Below are the electron affinity and minimum direct gap of 15 films with (110) faces. All values were calculated with HSE06+D3(BJ) in VASP. Before these calculations, the structures were relaxed with a different method, PBEsol.

```
crystal        crystal structure                     film  electron affinity (eV)  minimum direct gap (eV)
SrTe(110)              rock salt                    9.4 Å                    2.25                    2.568
AlSb(110)            zinc blende                    4.4 Å                    3.57                    2.240
CuI(110)             zinc blende                    8.4 Å                    2.48                    3.092
Zn5S3O2(110)                   –   10 Å, O at the surface                    3.68                    2.497
InAs(110)            zinc blende                    8.6 Å                    3.76                    1.526
CdGeAs2(110)               I-42d                    6.3 Å                    4.62                    0.973
ZnS(110)             zinc blende                    7.6 Å                    3.05                    3.723
GaCuSe2(110)               I-42d                    3.9 Å                    3.30                    2.901
LiCl(110)              rock salt                    7.2 Å                    1.37                    6.388
Zn5Se2S3(110)                  –  10 Å, Se at the surface                    3.06                    3.251
BAs(110)                       –  14 Å, As at the surface                    4.48                    2.327
SnC(110)             zinc blende          5.3 Å, H-capped                    2.07                    3.362
InSb(110)            zinc blende                   11.5 Å                    3.70                    1.298
SiC(110)             zinc blende         12.3 Å, H-capped                    2.98                    2.756
LiAsSe2(110)                C2/m                    5.4 Å                    4.76                    0.656
```

The electron affinity ranges from 1.37 eV for LiCl(110) to 4.76 eV for LiAsSe2(110). The minimum direct gap and the electron affinity tend to move in opposite directions: a larger minimum direct gap usually goes with a smaller electron affinity. An exception is Zn5Se2S3(110), whose minimum direct gap of 3.251 eV is larger than that of SrTe(110) (2.568 eV), while its electron affinity, 3.06 eV, is larger than that of SrTe(110), 2.25 eV.